Computed maximum zone-centre phonon frequency without LO shift and volume per atom of crystals of space group I4/mmm

Here we have 11 crystals of space group I4/mmm. Their maximum zone-centre phonon frequency without LO shift and volume per atom were computed with PBEsol, using VASP. The mean atomic mass in the table is not a calculated result: it follows directly from the chemical formula.

| crystal | mean atomic mass (u) | max. phonon at Γ, no LO shift (cm⁻¹) | volume per atom (Å³) |
|---|---|---|---|
| BePd2 | 74 | 443.8 | 12.14 |
| BeCu2S2 | 40 | 316.2 | 14.00 |
| NiW2 | 142 | 159.3 | 14.15 |
| K2SrTa2O7 | 53 | 794.8 | 14.31 |
| ZrTi2Si2 | 49 | 509.1 | 16.29 |
| LaNi2Ge2 | 80 | 243.6 | 16.88 |
| AuPdSn | 141 | 170.1 | 18.50 |
| NaGa4 | 60 | 250.4 | 19.48 |
| Ba2ZnN2 | 74 | 643.9 | 22.16 |
| Sn4PbS5 | 84 | 219.0 | 24.05 |
| Ba2ZrS4 | 71 | 366.7 | 27.23 |

- Looking at the maximum zone-centre phonon frequency without LO shift, K2SrTa2O7 sits at the top with 794.8 cm⁻¹, while NiW2 is at the bottom with 159.3 cm⁻¹.
- The maximum zone-centre phonon frequency without LO shift and the mean atomic mass tend to move in opposite directions: where the maximum zone-centre phonon frequency without LO shift is higher, the mean atomic mass is mostly lower.
- Look at Ba2ZnN2 and BeCu2S2 to see that the rule is not strict: Ba2ZnN2 has a higher maximum zone-centre phonon frequency without LO shift (643.9 cm⁻¹ against 316.2 cm⁻¹), but a higher mean atomic mass (74 u against 40 u).